Computed minimum direct gaps for crystals of space group R3m that contain phosphorus

This brief covers 7 crystals of space group R3m that contain phosphorus. Their minimum direct gaps, as listed in the table, were calculated with G0W0@r2SCAN in VASP. Prior to these calculations, all structures were relaxed using r2SCAN. The values of mean atomic mass derive from the composition, not from the calculations.

| crystal | minimum direct gap (eV) | mean atomic mass (u) |
|---|---|---|
| In7As3P4 | 0.70 | 82 |
| In4AsP3 | 0.96 | 78 |
| AlGaIn2P4 | 1.95 | 56 |
| Ga4AsP3 | 2.22 | 56 |
| B5As4P | 3.44 | 38 |
| Al4AsP3 | 3.13 | 34 |
| B4AsP3 | 3.58 | 26 |

Among the crystals listed, B4AsP3 has the largest minimum direct gap (3.58 eV) and In7As3P4 the smallest (0.70 eV). As a rule, though not without exception, the crystals with a larger minimum direct gap show a lower mean atomic mass. B5As4P and Al4AsP3 run against this tendency. The minimum direct gap of B5As4P is larger (3.44 eV against 3.13 eV), yet its mean atomic mass is higher (38 u against 34 u). Of the crystals listed, 3 contain indium. Their mean minimum direct gap is 1.20 eV, while that of the others is 3.09 eV. The minimum direct gap decreases monotonically along the series B4AsP3 3.58 eV, Al4AsP3 3.13 eV, Ga4AsP3 2.22 eV, In4AsP3 0.96 eV, in which only one element changes down its group.